This table gives calculated band gaps for 9 crystals that contain tellurium. The calculations used r2SCAN and were run in VASP. Structural relaxation preceded the calculations and was carried out with PBEsol. The mean atomic mass is not a calculated result but follows directly from the chemical formula.

| crystal | mean atomic mass (u) | band gap (eV) |
|---|---|---|
| InAuTeSe (P4mm) | 129.59 | 0.00 |
| Pb4Te2SeS (C2/m) | 149.38 | 0.78 |
| V2Te2O9 (Fdd2) | 38.54 | 2.32 |
| LaCuTeO (P4/nmm) | 86.51 | 1.45 |
| Cd4TeS3 (P-43m) | 84.18 | 1.17 |
| Sn3TeSe2 (I4/mmm) | 106.95 | 0.00 |
| GeBi2Te4 (I-4m2) | 143.00 | 0.00 |
| Pt4Te2Se3S3 (Pm) | 114.05 | 0.00 |
| Mg3ZnCd4Te8 (I-4m2) | 100.55 | 1.82 |

A larger band gap tends to go with a lower mean atomic mass, although the relation is not strict. Against this tendency, the mean atomic mass of Pb4Te2SeS is higher than that of Sn3TeSe2, 149.38 u as opposed to 106.95 u, even though Pb4Te2SeS has the larger band gap of the two (0.78 eV as opposed to 0.00 eV).